The table below lists the density, effective electron mass and minimum direct gap of 13 crystals that contain boron, which I calculated with rev-vdW-DF2 in VASP.

```
crystal,density (g/cm³),electron mass (mₑ),minimum direct gap (eV)
GaB3P2N2 (P-6m2),2.899,0.36,0.7
BP (P-6m2),2.173,0.33,0.8
AlB3As2N2 (Pmm2),3.613,0.48,1.0
GaBAsP (R3m),4.518,0.31,1.1
Ga2B2AsN3 (Pmm2),4.092,0.55,1.5
Al3B3PN5 (Cm),2.446,0.68,1.7
Sc3AlB2N6 (Cm),3.023,1.84,1.7
GaB3N4 (Imm2),3.127,0.58,2.2
GaBN2 (P-62m),3.918,0.40,2.4
ScB5N6 (P-62m),2.683,0.66,2.4
GaB2N3 (Cmcm),3.687,0.53,2.6
Al3B5N8 (C2),2.927,1.00,3.0
B5SbN6 (Cm),3.166,1.02,3.2
```

A plot of effective electron mass against density for these crystals would show no clear trend. Splitting the table into the 3 crystals that contain arsenic and the rest, I find mean values of density of 4.074 g/cm³ and 3.005 g/cm³. I should add that calculations of this kind cannot show whether every crystal here can be made. Some exist only on paper.